## Exercise: comparing Fermi velocities across crystals that contain silicon

Let us work through a set of 11 crystals that contain silicon. Their Fermi velocities were calculated with VASP at the MS2 level and are listed below. One column is different: the mean atomic mass is simply taken from the formula of each crystal.

| crystal | mean atomic mass (u) | mean Fermi velocity (×10⁵ m/s) |
|---|---|---|
| TiSi (CsCl type) | 37.98 | 2.59 |
| MnSi (CsCl type) | 41.51 | 3.89 |
| TiNbSiC (R3m) | 45.22 | 4.36 |
| CoNiSi (half-Heusler) | 48.57 | 2.84 |
| SiGe (NiAs type) | 50.36 | 11.14 |
| CoSiGe (half-Heusler) | 53.22 | 7.01 |
| Ni2SiGe (Pmm2) | 54.53 | 6.14 |
| TaSiC2 (Pmm2) | 58.26 | 4.03 |
| Nb3Si (Cu3Au type) | 76.70 | 3.38 |
| WSi (CsCl type) | 105.96 | 4.70 |
| IrSi (CsCl type) | 110.15 | 3.24 |

In this set of crystals, knowing the mean atomic mass tells us little about the Fermi velocity. Splitting the table helps here. The 3 crystals that contain germanium average 8.10 ×10⁵ m/s in Fermi velocity, while the rest average 3.63 ×10⁵ m/s.